Band gaps of crystals that contain gallium

Calculations with r2SCAN in GPAW were carried out for 8 crystals that contain gallium, and the resulting band gaps are collected in the table. The structures used were not relaxed with the present method but had been relaxed earlier with PBE. The column with the mean atomic mass is derived from the formula, not from the calculated results.

```
crystal   structure  mean atomic mass (u)  band gap (eV)
TaGa3        I4/mmm                  97.5          0.000
Mn3GaN        Pm-3m                  49.7          0.000
GaAlP2       Pmc2_1                  39.7          1.751
AlGaBP3          Pm                  33.4          1.146
LiGa2Ru     Heusler                  61.9          0.000
GaInAs2          Cm                  83.6          0.000
GaCdS2Cl       P2/m                  56.3          1.087
AlGaSbAs       Pmm2                  73.3          0.422
```

Of the crystals listed, 3 contain aluminium. Their mean band gap is 1.106 eV, against 0.217 eV for the remainder. A larger band gap mostly goes together with a lower mean atomic mass in this table. A counterexample is given by AlGaSbAs and Mn3GaN. Although AlGaSbAs has the larger band gap (0.422 eV against 0.000 eV), a higher mean atomic mass is obtained for it (73.3 u against 49.7 u).